For 19 crystals that contain titanium, the density of states near the Fermi level, volume per atom and density were calculated with rSCAN. The calculations were run in VASP, and the results are collected in the table below. The column of mean atomic masses is derived from the formula, not from the calculations.

| crystal | structure | mean atomic mass (u) | DOS within 0.2 eV of the Fermi level (states/eV per atom) | volume per atom (Å³) | density (g/cm³) |
|---|---|---|---|---|---|
| TiN | rock salt | 31 | 0.4 | 9.47 | 5.426 |
| TiMoN2 | Pmm2 | 43 | 0.1 | 9.77 | 7.299 |
| TiC | rock salt | 30 | 0.1 | 10.09 | 4.928 |
| TiTa2N3 | I4/mmm | 75 | 0.4 | 10.31 | 12.129 |
| TiTaC2 | R-3m | 63 | 0.3 | 10.63 | 9.873 |
| TiNb4C2N3 | P-6m2 | 49 | 0.5 | 11.11 | 7.260 |
| Zr2Hf2TiN5 | R-3m | 66 | 0.4 | 11.32 | 9.639 |
| TiTa3B4 | Pm-3m | 79 | 0.2 | 11.91 | 11.046 |
| Ti2SiN | R3m | 34 | 0.3 | 12.25 | 4.672 |
| Ti4CN | I-4m2 | 36 | 0.5 | 12.94 | 4.650 |
| Ti2AlN | R3m | 34 | 0.4 | 13.07 | 4.341 |
| TiNi | CsCl type | 53 | 1.3 | 13.33 | 6.636 |
| Ti3AlC | Pm-3m | 37 | 0.6 | 14.45 | 4.197 |
| HfTi3Si3Ge | Pm | 60 | 0.3 | 15.61 | 6.369 |
| TiTa3Si4 | Pm-3m | 88 | 0.5 | 16.75 | 8.711 |
| TiNiSb | half-Heusler | 76 | 0.9 | 17.18 | 7.358 |
| TiNb | CsCl type | 70 | 2.0 | 17.35 | 6.738 |
| ZrTi | CsCl type | 70 | 2.1 | 19.87 | 5.811 |
| TiSn | P6_3/mmc | 83 | 0.4 | 26.94 | 5.133 |

The density ranges from 4.197 g/cm³ for Ti3AlC to 12.129 g/cm³ for TiTa2N3. The mean atomic mass and the density tend to increase together. The tendency does not hold for TiSn and TiMoN2: TiSn has the higher mean atomic mass, 83 u against 43 u, but a lower density, 5.133 g/cm³ against 7.299 g/cm³. TiSn has the heavier atoms and yet the lower density. This follows from the volume per atom, which is 26.94 Å³ for TiSn against 9.77 Å³ for TiMoN2. Density equals mean atomic mass divided by volume per atom. The extra volume of TiSn more than offsets its heavier atoms.